**Calculated density and mean nearest-neighbour distance of crystals of space group Pm-3m that contain oxygen**

The table lists density and mean nearest-neighbour distance for 17 crystals of space group Pm-3m that contain oxygen, calculated with PBE in the unnamed code. The mean atomic mass follows directly from each formula and is not an output of the calculations.

| crystal | mean atomic mass (u) | density (g/cm³) | mean nearest-neighbour distance (Å) |
|---|---|---|---|
| Li8SO3 | 11 | 1.87 | 2.113 |
| Li8S3O | 14 | 1.71 | 2.265 |
| Mg3ZnO4 | 25 | 4.30 | 2.138 |
| MgZn3O4 | 36 | 5.89 | 2.157 |
| SrCo3O4 | 41 | 5.79 | 2.275 |
| Mg3SnO | 42 | 4.07 | 2.378 |
| Zn3CdO4 | 47 | 6.93 | 2.235 |
| Ca3SnO | 51 | 3.72 | 2.623 |
| ZnCd3O4 | 58 | 7.55 | 2.341 |
| SrCd3O4 | 61 | 6.99 | 2.440 |
| Ba3SrO4 | 70 | 5.65 | 2.746 |
| Eu3CoO4 | 72 | 8.11 | 2.456 |
| SrEu3O4 | 76 | 7.62 | 2.549 |
| Ba3EuO4 | 78 | 6.37 | 2.735 |
| Eu3CdO4 | 79 | 8.20 | 2.520 |
| BaEu3O4 | 82 | 7.71 | 2.606 |
| SnPb3O | 151 | 9.51 | 2.758 |

Crystals with a higher mean atomic mass tend to have a larger mean nearest-neighbour distance. Not every pair fits. Although the mean atomic mass of Eu3CoO4 is higher than that of Ca3SnO (72 u, 51 u), its mean nearest-neighbour distance, 2.456 Å, is smaller than the 2.623 Å of Ca3SnO. Eu3CdO4 is another exception: its mean atomic mass is higher than that of Ba3SrO4 (79 u against 70 u), yet its mean nearest-neighbour distance, 2.520 Å, is smaller than the 2.746 Å of Ba3SrO4. The largest mean nearest-neighbour distance belongs to SnPb3O, at 2.758 Å, and the smallest mean nearest-neighbour distance to Li8SO3, at 2.113 Å.